# Computed density, band gap and formation energy of crystals of space group Pm

Listed here are 9 crystals of space group Pm together with their density, band gap and formation energy, each obtained from a PBE calculation in ABINIT.

| crystal | density (g/cm³) | band gap (eV) | formation energy (eV/atom) |
|---|---|---|---|
| MgCdPb2O4 | 6.48 | 2.02 | -1.35 |
| Ga2In2AsN3 | 6.11 | 0.00 | -0.06 |
| Ga4Sb2AsP | 5.02 | 0.00 | -0.24 |
| Ga10SbAsP8 | 4.31 | 0.27 | -0.36 |
| Sc3GaN4 | 4.15 | 1.20 | -1.39 |
| MgCdGe2O4 | 3.96 | 2.01 | -1.37 |
| GaAl3N4 | 3.92 | 3.39 | -1.17 |
| Al3InP2N2 | 3.64 | 0.00 | -0.56 |
| AlGa2BP4 | 3.40 | 0.76 | -0.32 |

Of the crystals in the table, MgCdPb2O4 has the highest density, at 6.48 g/cm³, and AlGa2BP4 has the lowest, at 3.40 g/cm³. Plotted against each other, the density and the formation energy of these crystals scatter without a clear trend. A mean density of 3.65 g/cm³ is found for the 3 crystals that contain aluminium, compared with 5.00 g/cm³ for all other entries.